# Fermi velocity, net spin moment per atom and density of states near the Fermi level across crystals that contain nickel

We ran MS2 calculations in VASP on 15 crystals that contain nickel, and what you see in the table are the resulting Fermi velocity, net spin moment per atom and density of states near the Fermi level. Before these calculations, the crystal structures had already been relaxed with PBEsol. Keep in mind that the mean atomic mass comes from the formula, not from the calculations.

```
crystal   structure  mean Fermi velocity (×10⁵ m/s)  mean atomic mass (u)  net moment per atom (μB)  DOS within 0.2 eV of the Fermi level (states/eV per atom)
FeNi      CsCl type                            3.61                    57                      1.77                                                       1.06
FeNi           R-3m                            3.79                    57                      1.67                                                       0.85
FeNi2        I4/mmm                            4.87                    58                      1.35                                                       0.59
FeCoNi2       I-4m2                            3.35                    58                      1.45                                                       0.71
CoNi2Cu       I-4m2                            3.33                    60                      0.72                                                       0.74
FeCoNiPd       Pmmm                            5.88                    70                      1.45                                                       0.34
FeNiPdRh       Pmmm                            4.61                    81                      1.28                                                       0.50
AlCoNiPt       Pmmm                            3.23                    85                      0.50                                                       0.57
MnCoNiPt       Pmmm                            3.53                    92                      1.56                                                       0.80
FeCoNiPt       Pmmm                            5.69                    92                      1.47                                                       0.36
Ni3Pt          Pmmm                            4.20                    93                      0.69                                                       0.69
CoNiPtRu       Pmmm                            3.23                   103                      1.13                                                       1.02
FeNiPdPt       Pmmm                            3.78                   104                      1.25                                                       0.67
FeNiPt2      P4/mmm                            4.34                   126                      1.25                                                       0.63
NiPt           R-3m                            6.69                   127                      0.56                                                       0.45
```

Now compare Fermi velocity with density of states near the Fermi level: crystals with a higher Fermi velocity mostly have a lower density of states near the Fermi level. Against the trend, FeNi (R-3m) has a higher Fermi velocity than AlCoNiPt, 3.79 ×10⁵ m/s against 3.23 ×10⁵ m/s, and a density of states near the Fermi level that is higher, 0.85 states/eV per atom against 0.57 states/eV per atom.